**Calculated density of states near the Fermi level, defect formation energy and maximum shift of a host atom of point defects in crystals that contain sulfur**

The table below lists the density of states near the Fermi level, defect formation energy and maximum shift of a host atom of 9 point defects in crystals that contain sulfur, all calculated with PBEsol in VASP.

```json
[
  {"crystal": "TlNi2S2", "crystal structure": "I4/mmm", "defect": "Tl vacancy, cell of 24 atoms", "DOS within 0.4 eV of the Fermi level (states/eV per atom)": 0.980, "defect formation energy (eV)": 0.50, "max. shift of a host atom (Å)": 0.1},
  {"crystal": "NiS", "crystal structure": "NiAs type", "defect": "Ni interstitial, cell of 37 atoms", "DOS within 0.4 eV of the Fermi level (states/eV per atom)": 0.695, "defect formation energy (eV)": 1.00, "max. shift of a host atom (Å)": 1.2},
  {"crystal": "TiSn3Te4S4", "crystal structure": "R3m", "defect": "S vacancy (next to 3 Sn), cell of 23 atoms", "DOS within 0.4 eV of the Fermi level (states/eV per atom)": 0.494, "defect formation energy (eV)": 1.23, "max. shift of a host atom (Å)": 0.6},
  {"crystal": "Nb2CS", "crystal structure": "P6_3/mmc", "defect": "S vacancy, cell of 31 atoms", "DOS within 0.4 eV of the Fermi level (states/eV per atom)": 0.451, "defect formation energy (eV)": 2.54, "max. shift of a host atom (Å)": 0.0},
  {"crystal": "Pd3Bi2S2", "crystal structure": "R-3m", "defect": "Bi-on-Pd antisite, cell of 28 atoms", "DOS within 0.4 eV of the Fermi level (states/eV per atom)": 0.450, "defect formation energy (eV)": 2.01, "max. shift of a host atom (Å)": 0.4},
  {"crystal": "Nb4GaS8", "crystal structure": "F-43m", "defect": "S vacancy (4-fold site), cell of 25 atoms", "DOS within 0.4 eV of the Fermi level (states/eV per atom)": 0.426, "defect formation energy (eV)": 3.01, "max. shift of a host atom (Å)": 0.6},
  {"crystal": "Pt3Se4S2", "crystal structure": "C2/m", "defect": "S vacancy, cell of 26 atoms", "DOS within 0.4 eV of the Fermi level (states/eV per atom)": 0.297, "defect formation energy (eV)": 1.94, "max. shift of a host atom (Å)": 0.1},
  {"crystal": "Sn4Te3S5", "crystal structure": "Cm", "defect": "S vacancy (site 2 of 4), cell of 23 atoms", "DOS within 0.4 eV of the Fermi level (states/eV per atom)": 0.284, "defect formation energy (eV)": 1.24, "max. shift of a host atom (Å)": 0.5},
  {"crystal": "CuAsS", "crystal structure": "Pnma", "defect": "Cu-on-S antisite, cell of 24 atoms", "DOS within 0.4 eV of the Fermi level (states/eV per atom)": 0.174, "defect formation energy (eV)": 2.69, "max. shift of a host atom (Å)": 0.3}
]
```

A tendency can be seen for the defect formation energy to be lower in crystals whose density of states near the Fermi level is higher. The S vacancy in Nb2CS and the S vacancy in Sn4Te3S5 run against this tendency: the density of states near the Fermi level of the S vacancy in Nb2CS is higher (0.451 states/eV per atom against 0.284 states/eV per atom), yet its defect formation energy is higher (2.54 eV against 1.24 eV). The S vacancy in Nb4GaS8 has the highest defect formation energy in the table, 3.01 eV, and the Tl vacancy in TlNi2S2 the lowest defect formation energy, 0.50 eV. The defects are neutral, and their energies are for atoms exchanged with the pure elements.